Computed electron affinity, ionisation energy and band gap for films that contain indium

For 7 films that contain indium, I calculated the electron affinity, ionisation energy and band gap with optB86b-vdW as implemented in VASP. The results are collected in the following table. I took the geometries from a prior relaxation with r2SCAN.

\begin{tabular}{lrrrrr}
\hline
crystal & crystal structure & film & electron affinity (eV) & ionisation energy (eV) & band gap (eV) \\
\hline
TaInO4(010) & P2/c & 11.6 Å & 4.1 & 7.2 & 3.11 \\
InAs(110) & zinc blende & 12.9 Å & 4.5 & 5.0 & 0.49 \\
InB3Sb2P2(11-20) & R3m & 9.3 Å & 4.5 & 4.9 & 0.38 \\
InBP2(11-20) & R3m & 7.3 Å & 4.5 & 5.2 & 0.63 \\
In3SbAsP(010) & Cm & 6.6 Å & 4.6 & 5.0 & 0.45 \\
InAgSe2(110) & I-42d & 13.1 Å & 4.9 & 5.7 & 0.78 \\
AlInP2(100) & P-4m2 & 6.0 Å & 4.9 & 5.4 & 0.50 \\
\hline
\end{tabular}

- The band gap ranges from 0.38 eV for InB3Sb2P2(11-20) to 3.11 eV for TaInO4(010).
- The ionisation energy and the band gap mostly rise together in this table: a higher ionisation energy usually goes with a larger band gap.
- For AlInP2(100) and InBP2(11-20), the trend is reversed: AlInP2(100) has the higher ionisation energy of the two (5.4 eV and 5.2 eV), but the band gap of AlInP2(100) (0.50 eV) is smaller than that of InBP2(11-20) (0.63 eV).